Crystals of three elements and their formation energy, mean nearest-neighbour distance and density

The table below lists the formation energy, mean nearest-neighbour distance and density of 9 crystals of three elements, calculated with PET-OMat-S in UPET.

| crystal | formation energy (eV/atom) | mean nearest-neighbour distance (Å) | density (g/cm³) |
|---|---|---|---|
| LiMg2Pd (Heusler) | -0.474 | 2.809 | 3.9 |
| ZnAg6Si (Pmm2) | 0.055 | 2.792 | 9.0 |
| SrAlGa3 (I-4m2) | -0.387 | 2.772 | 4.9 |
| NbReSi4 (C2/m) | -0.427 | 2.636 | 7.8 |
| TaW2Mo (Ama2) | 0.080 | 2.634 | 15.9 |
| ZnCd3Se4 (Pc) | -0.638 | 2.587 | 5.3 |
| In2Co2Au (P3m1) | 0.090 | 2.586 | 10.4 |
| MnFeAs (P-62m) | -0.197 | 2.428 | 7.8 |
| Sc2InN3 (P-3m1) | -1.201 | 2.274 | 5.7 |

Start with the extremes: the formation energy is highest for In2Co2Au, at 0.090 eV/atom, and lowest for Sc2InN3, at -1.201 eV/atom. In most cases a crystal with a higher density than another also has a higher formation energy. One pair that goes against it is Sc2InN3 (density 5.7 g/cm³, formation energy -1.201 eV/atom) and LiMg2Pd (density 3.9 g/cm³, formation energy -0.474 eV/atom). Sc2InN3 has the higher density, yet its formation energy is lower.